# Crystals of two elements: density of states near the Fermi level and Fermi velocity

This table gives the density of states near the Fermi level and Fermi velocity of 14 crystals of two elements. The values come from PBE+SOC calculations run in GPAW. The crystal structures had been relaxed with PBE before these calculations. The column with the mean atomic mass comes from the formula alone.

\begin{tabular}{lrrr}
\hline
crystal & mean atomic mass (u) & DOS within 0.2 eV of the Fermi level (states/eV per atom) & mean Fermi velocity (×10⁵ m/s) \\
\hline
TaB (rock salt) & 95.88 & 0.196 & 5.179 \\
ZnPt (P4/mmm) & 130.23 & 0.231 & 10.585 \\
CuSn (NiAs type) & 91.13 & 0.330 & 10.822 \\
MoP (WC type) & 63.46 & 0.409 & 5.931 \\
YS (rock salt) & 60.48 & 0.462 & 8.504 \\
IrW (P4/mmm) & 188.03 & 0.478 & 7.238 \\
MoSb (WC type) & 108.86 & 0.511 & 4.931 \\
WMo (CsCl type) & 139.90 & 0.540 & 5.853 \\
LaSe (rock salt) & 108.94 & 0.640 & 6.418 \\
TaMo (Cmmm) & 138.45 & 0.716 & 6.450 \\
ZrIr3 (Cu3Au type) & 166.97 & 0.738 & 4.677 \\
TiRe (Cmmm) & 117.04 & 1.004 & 4.265 \\
NiRu (R-3m) & 79.88 & 1.398 & 3.484 \\
TiTa (Cmmm) & 114.41 & 1.739 & 3.314 \\
\hline
\end{tabular}

TiTa has the highest density of states near the Fermi level, with 1.739 states/eV per atom. TaB has the lowest, with 0.196 states/eV per atom. The density of states near the Fermi level mostly falls as the Fermi velocity rises. Crystals with a higher Fermi velocity usually show a lower density of states near the Fermi level. IrW and TaB go against this tendency. IrW has the higher Fermi velocity of the two (7.238 ×10⁵ m/s against 5.179 ×10⁵ m/s). Yet its density of states near the Fermi level is higher (0.478 states/eV per atom against 0.196 states/eV per atom).